Table of volume per atom and formation energy, crystals of space group P4/mmm

The table lists the volume per atom and formation energy of 11 crystals of space group P4/mmm, calculated with PBEsol in VASP.

```
crystal,volume per atom (Å³),formation energy (eV/atom)
Co3Ni,10.4,0.01
LiCo4Bi2P,18.9,-0.10
Ni3PtGe4,13.4,-0.12
TaNiSi2,13.2,-0.34
Ba6SbPN2,31.8,-0.72
NbMoN2,10.2,-0.74
SrCa2PN,22.0,-1.00
Cs2AgSbBr6,34.5,-1.18
Mg2ZnHgO4,11.2,-1.63
Ba2MnHgO4,18.0,-2.03
LaYGa2O6,11.2,-2.67
```

Range of the volume per atom: from 10.2 Å³ for NbMoN2 to 34.5 Å³ for Cs2AgSbBr6. In this set, the formation energy is no guide to the volume per atom. Averaged over the 3 crystals that contain phosphorus, the volume per atom is 24.2 Å³. Averaged over the others, it is 15.3 Å³. Caveat: makeability is not tested here, and some of these crystals exist only on paper.